The following table reports calculated values of the density, formation energy and volume per atom for 14 crystals that contain germanium, obtained at the r2SCAN level in the unnamed code. The mean atomic mass requires no calculation, since it is fixed by the formula of each crystal.

\begin{tabular}{lrrrrr}
\hline
crystal & structure & density (g/cm³) & mean atomic mass (u) & formation energy (eV/atom) & volume per atom (Å³) \\
\hline
Si2Ge3SnN8 & R-3m & 6.07 & 36 & -0.24 & 9.9 \\
Mg2TiGeO6 & R3 & 4.42 & 27 & -2.77 & 10.0 \\
GeC & P3m1 & 5.90 & 42 & 0.31 & 11.9 \\
Co2Ni2Si7Ge & Fmm2 & 5.41 & 42 & -0.37 & 12.9 \\
CoNiSi2Ge2 & R3m & 6.42 & 53 & -0.22 & 13.8 \\
CoPdGe2 & Pmc2\_1 & 8.93 & 78 & -0.26 & 14.4 \\
ZrTi3Si4Ge4 & C222 & 5.68 & 53 & -0.44 & 15.5 \\
Si3GeO8 & P321 & 2.45 & 24 & -2.68 & 16.1 \\
GeS & rock salt & 4.43 & 52 & -0.16 & 19.6 \\
Si3GeSn2 & F222 & 5.46 & 66 & 0.44 & 20.0 \\
NaZnGe & P4/nmm & 4.43 & 54 & -0.13 & 20.1 \\
Li2GeS3 & Cc & 2.49 & 30 & -1.05 & 20.3 \\
Ga13Ge2 & R-3m & 5.00 & 70 & 0.05 & 23.3 \\
Si3GeSn2Sb8 & Pm & 5.14 & 98 & 0.25 & 31.6 \\
\hline
\end{tabular}

Taken together, the entries show the mean atomic mass growing with the formation energy in most cases, so that a higher formation energy mostly goes with a higher mean atomic mass. A counterexample is provided by GeC, whose formation energy is higher than that of CoPdGe2 (0.31 eV/atom against -0.26 eV/atom) while its mean atomic mass is lower (42 u against 78 u). At one end of the range of formation energies stands Si3GeSn2 with 0.44 eV/atom, at the other Mg2TiGeO6 with -2.77 eV/atom.

It should be kept in mind that such calculations cannot establish whether every one of these crystals can actually be made, and some are known only on paper.